For 11 point defects in crystals that contain iron I calculated the maximum atomic spin moment and density of states near the Fermi level with HSE06, using the unnamed code, and collected the results in the table below. Before these calculations, the structures had been relaxed with a different method, PBEsol.

| crystal | crystal structure | defect | max. spin moment of an atom (μB) | DOS within 0.4 eV of the Fermi level (states/eV per atom) |
|---|---|---|---|---|
| Zr6Al2Fe | P-62m | Fe-on-Zr antisite (13-fold site), cell of 27 atoms | 3.4 | 0.7 |
| FeNiPt2 | P4/mmm | 25% Co | 3.7 | 0.3 |
| Fe5SiB2 | I4/mcm | Al-doped, cell of 32 atoms | 2.8 | 0.3 |
| Fe6Ge2B | P-62m | Fe vacancy (13-fold site), cell of 26 atoms | 2.8 | 0.3 |
| Fe3Ge | P6_3/mmc | Mn-doped, cell of 24 atoms | 3.5 | 0.4 |
| FeNi3 | Cu3Au type | 25% Ti | 3.5 | 0.3 |
| FeCo2Si | Heusler | Ru-doped, cell of 32 atoms | 3.3 | 0.1 |
| Fe2Co3Ge | P-3m1 | Cr-doped, cell of 36 atoms | 3.3 | 0.1 |
| Fe11Si5 | Pm-3m | Sb-doped, cell of 32 atoms | 3.0 | 0.4 |
| Fe | fcc | close pair of Ir dopants, cell of 27 atoms | 3.0 | 0.5 |
| FePd3 | Cu3Au type | Au-doped, cell of 32 atoms | 3.8 | 0.4 |

Among the 3 crystals that contain silicon, the mean maximum atomic spin moment is 3.0 μB. The remaining crystals give 3.4 μB. There is no clear trend linking density of states near the Fermi level and maximum atomic spin moment among the entries here.